SevenNet-l3i5+D3(BJ) calculations in SevenNet supply the Debye temperature and elastic constant C12 for the 12 crystals that contain calcium of this table.

| crystal | structure | elastic Debye temperature (K) | C12 (GPa) |
|---|---|---|---|
| Ca4PdS6 | R-3c | 327.73 | 46 |
| Ca4Al6SO12 | I-43m | 459.13 | 77 |
| CaMg2Bi2 | P-3m1 | 174.97 | 33 |
| Ca2TaAlO6 | P4/mmm | 630.17 | 99 |
| BaCaSn2O6 | P4/mmm | 512.38 | 87 |
| CaMg2As2 | P-3m1 | 356.54 | 41 |
| CaMg2N2 | P-3m1 | 705.09 | 75 |
| BaCaHf2O6 | P4/mmm | 478.43 | 83 |
| Sr2Ca2BiSbO | I4mm | 221.03 | 41 |
| CaLiGaAs2 | P3m1 | 279.35 | 35 |
| Ca2TiSiO6 | P4/mmm | 825.94 | 101 |
| CaMg2Sb2 | P-3m1 | 248.12 | 36 |

The Debye temperature ranges from 174.97 K for CaMg2Bi2 to 825.94 K for Ca2TiSiO6. In most cases, a crystal with a higher Debye temperature also has a higher elastic constant C12. CaMg2N2 has a higher Debye temperature than BaCaSn2O6 (705.09 K against 512.38 K). Its elastic constant C12, at 75 GPa, is nevertheless lower than the 87 GPa of BaCaSn2O6. With one element replaced by the next in its group, the Debye temperature drops each time: CaMg2As2 356.54 K, CaMg2Sb2 248.12 K, CaMg2Bi2 174.97 K.